### Oxygen vacancies, outward shift of the neighbours, gap between filled and empty levels and maximum shift of a host atom

Calculated with PBEsol in VASP, the outward shift of the neighbours, gap between filled and empty levels and maximum shift of a host atom of 10 oxygen vacancies are listed here.

| crystal | crystal structure | defect | mean outward shift of neighbours (Å) | gap between filled and empty levels (eV) | max. shift of a host atom (Å) |
|---|---|---|---|---|---|
| Rb2WO4 | C2/m | O vacancy (site 2 of 3), cell of 27 atoms | 0.3 | 2.335 | 0.3 |
| Ca4Sb2O | I4/mmm | O vacancy, cell of 34 atoms | 0.1 | 0.203 | 0.1 |
| TiGeO4 | Cmmm | O vacancy (next to 2 Ge and 1 Ti), cell of 23 atoms | 0.0 | 0.198 | 0.1 |
| MgNiO2 | R-3m | O vacancy, cell of 27 atoms | 0.0 | 0.000 | 0.1 |
| Ti3PbO8 | Cmmm | O vacancy (next to 1 Pb and 2 Ti), cell of 23 atoms | 0.0 | 1.559 | 0.9 |
| MgZnO2 | I4_1/amd | O vacancy, cell of 31 atoms | -0.1 | 1.326 | 0.4 |
| Ba3HfSn2O9 | P4/mmm | O vacancy (site 4 of 4), cell of 29 atoms | -0.1 | 0.000 | 0.1 |
| HfO2 | P4_2/nmc | O vacancy, cell of 23 atoms | -0.1 | 1.323 | 0.1 |
| Pb2TeO5 | C2/c | O vacancy (site 2 of 3), cell of 31 atoms | -0.1 | 2.034 | 0.4 |
| ZnCdW2O8 | P2 | O vacancy (site 2 of 4), cell of 23 atoms | -0.2 | 1.464 | 0.8 |

Maximum shift of a host atom and gap between filled and empty levels tend to rise together in this table. An exception is the O vacancy in ZnCdW2O8. Its maximum shift of a host atom, 0.8 Å, is larger than that of the O vacancy in Rb2WO4, 0.3 Å, but its gap between filled and empty levels, 1.464 eV, is smaller than the 2.335 eV of the O vacancy in Rb2WO4.